**Elastic constant C44 and Young's modulus of crystals of space group R3m**

For 13 crystals of space group R3m, the table reports the elastic constant C44 and Young's modulus. These are calculated values: UPET was used with PET-MAD-S 1.6 throughout. The mean atomic mass depends only on the formula and is listed for reference, not as a calculated result.

```
crystal     C44 (GPa)  Young's modulus (GPa)  mean atomic mass (u)
Hf2Nb2C3N      183.78                  399.8                    74
Si4PbC5        104.74                  307.9                    38
Y2Hf3PC4       124.71                  267.3                    79
HfSi4PbN8       81.13                  243.3                    44
HfSiC2          31.80                  166.0                    58
AlInB2P4        43.20                  136.9                    36
Be4CdSe2S3      35.26                  108.3                    40
Al7As6P         35.64                  101.9                    48
Zn4CdSeS4       23.17                   72.9                    58
TiSn3TeS7       26.65                   65.4                    63
AlIn4Sb3P2      21.62                   61.8                    91
In5Sb3P2        19.93                   58.0                   100
Mg2Pb2As3P      18.15                   51.6                    90
```

Looking at the Young's modulus and the elastic constant C44 side by side, the two tend to rise together. HfSiC2 and Al7As6P go against this tendency. The Young's modulus of HfSiC2 (166.0 GPa) is higher than that of Al7As6P (101.9 GPa), yet its elastic constant C44 (31.80 GPa) is lower than the elastic constant C44 of Al7As6P (35.64 GPa).